The following table gives ionisation energy, electron affinity and band gap for 6 films with (10-10) faces. These are calculated values, obtained with SIESTA 5.4.2 at the PBE+D3 level.

\begin{tabular}{lrrrrr}
\hline
crystal & crystal structure & film & ionisation energy (eV) & electron affinity (eV) & band gap (eV) \\
\hline
CuI(10-10) & wurtzite & 3.7 Å & 4.467 & 2.2 & 2.3 \\
ZnTe(10-10) & – & 11 Å, Te at the surface & 5.093 & 3.2 & 1.9 \\
InN(10-10) & wurtzite & 6.1 Å & 5.203 & 4.4 & 0.8 \\
Zn3Te2S(10-10) & – & 11 Å, S at the surface & 5.344 & 3.7 & 1.6 \\
Zn3Te2Se(10-10) & – & 11 Å, Se at the surface & 5.395 & 3.6 & 1.8 \\
ZnO(10-10) & wurtzite & 11.2 Å & 5.895 & 4.8 & 1.1 \\
\hline
\end{tabular}

- The ionisation energy ranges from 4.467 eV for CuI(10-10) to 5.895 eV for ZnO(10-10).
- On the whole, crystals with a larger electron affinity also have a higher ionisation energy.
- Compare InN(10-10) with Zn3Te2Se(10-10): electron affinity 4.4 eV against 3.6 eV, ionisation energy 5.203 eV against 5.395 eV. Here the larger electron affinity comes with a lower ionisation energy, contrary to the tendency.